# Films with (110) faces that contain tungsten: calculated mean nearest-neighbour distance and density of states near the Fermi level

We calculated the mean nearest-neighbour distance and density of states near the Fermi level of 10 films with (110) faces that contain tungsten with PBEsol as implemented in VASP 6.6.1, and the table that follows reports the values obtained.

| crystal | crystal structure | film | mean nearest-neighbour distance (Å) | DOS within 0.2 eV of the Fermi level (states/eV per atom) |
|---|---|---|---|---|
| ReWMo(110) | – | 9 Å, Re at the surface | 2.616 | 0.946 |
| VWSi4(110) | C2/m | 8.8 Å | 2.506 | 0.589 |
| W(110) | – | 11 Å, W at the surface | 2.681 | 0.694 |
| W3Mo2(110) | C2/m | 12.6 Å | 2.628 | 0.712 |
| TiNi2W(110) | P4/mmm | 3.7 Å | 2.400 | 1.162 |
| WMo2(110) | – | 9 Å, Mo at the surface | 2.649 | 0.836 |
| Au2W3(110) | – | 11 Å, Au at the surface | 2.710 | 0.711 |
| WMoSi2Ge2(110) | C2/m | 12.0 Å | 2.579 | 0.460 |
| WMoSi4(110) | C2/m | 8.9 Å | 2.538 | 0.466 |
| WSi2(110) | I4/mmm | 13.6 Å | 2.542 | 0.442 |

- At the upper end of the density of states near the Fermi level values stands TiNi2W(110) with 1.162 states/eV per atom, and at the lower end stands WSi2(110) with 0.442 states/eV per atom.
- No evident connection between the density of states near the Fermi level and the mean nearest-neighbour distance can be read from the table.
- The mean density of states near the Fermi level amounts to 0.489 states/eV per atom among the 4 crystals that contain silicon and to 0.843 states/eV per atom among the remaining ones.